## Distance to the site's neighbours, substitution energy and change in volume per atom of point defects in crystals that contain rhodium

This table gives calculated values of the distance to the site's neighbours, substitution energy and change in volume per atom for 20 point defects in crystals that contain rhodium. The calculations used PET-OMat-S as implemented in UPET.

```
crystal     crystal structure                                                                defect  mean distance to neighbours (Å)  substitution energy (eV)  change in volume (%)
Zr2Rh3Mo                 R-3m  Nb-doped, −1.5% biaxial strain in the (0001) plane, cell of 24 atoms                           3.0731                      0.86                  -0.2
Zr2Rh                  I4/mcm                                            Fe-doped, cell of 24 atoms                           2.7504                      1.18                  -0.8
Pt3Rh                  P4/mmm   Cu-doped, +2.4% biaxial strain in the (001) plane, cell of 32 atoms                           2.7501                     -0.22                  -0.5
RhMo                     R-3m    Pt-doped, −1% biaxial strain in the (0001) plane, cell of 32 atoms                           2.7464                     -0.23                   0.2
Rh3Si2                  P-3m1                                            Pt-doped, cell of 30 atoms                           2.7014                      0.30                   0.5
Al3Rh2Ru               P4/mmm                                            Pb-doped, cell of 24 atoms                           2.6980                      3.51                   3.5
CrRh3              Cu3Au type                                            Fe-doped, cell of 32 atoms                           2.6746                      0.37                  -0.5
MnAl2FeRh4             P4/mmm                                            Ag-doped, cell of 32 atoms                           2.6636                      1.56                   0.9
Al4CuRh                  I422                                            Au-doped, cell of 24 atoms                           2.6633                      1.56                   1.3
LaRhSi3                  I4mm                                            Ga-doped, cell of 25 atoms                           2.6613                      0.15                   0.8
Zr2AlRh4Pb               R-3m                                            Ta-doped, cell of 32 atoms                           2.6599                      1.01                  -0.3
CoRh                  WC type                                            Ru-doped, cell of 36 atoms                           2.6432                      0.26                   0.5
TaAl5Rh4               P4/mmm                                            Zn-doped, cell of 40 atoms                           2.6114                      0.96                   0.0
Rh2As            antifluorite                                            Sb-doped, cell of 24 atoms                           2.5875                      0.60                   2.1
CuRh2Si               Heusler                                            Mn-doped, cell of 32 atoms                           2.5532                     -0.21                   0.5
Cr3Rh                   Pm-3n                                            Cu-doped, cell of 32 atoms                           2.5452                      0.85                  -0.8
LiRh2As               Heusler                                            Co-doped, cell of 32 atoms                           2.5136                      0.70                  -0.9
Al4Ni3Rh               P4/mmm                                            Mn-doped, cell of 32 atoms                           2.4843                      0.89                   0.2
BaRh2As2               I4/mmm                                             P-doped, cell of 25 atoms                           2.3306                     -0.44                  -0.7
RhBO3                    R-3c                                            Pb-doped, cell of 40 atoms                           2.2983                      0.38                   4.9
```

In this table, the change in volume per atom and the substitution energy show no clear relation to each other. The largest change in volume per atom in the table belongs to Pb-doped RhBO3 (4.9 %), the smallest to Co-doped LiRh2As (-0.9 %). The defects are neutral, and their energies are for atoms exchanged with the pure elements.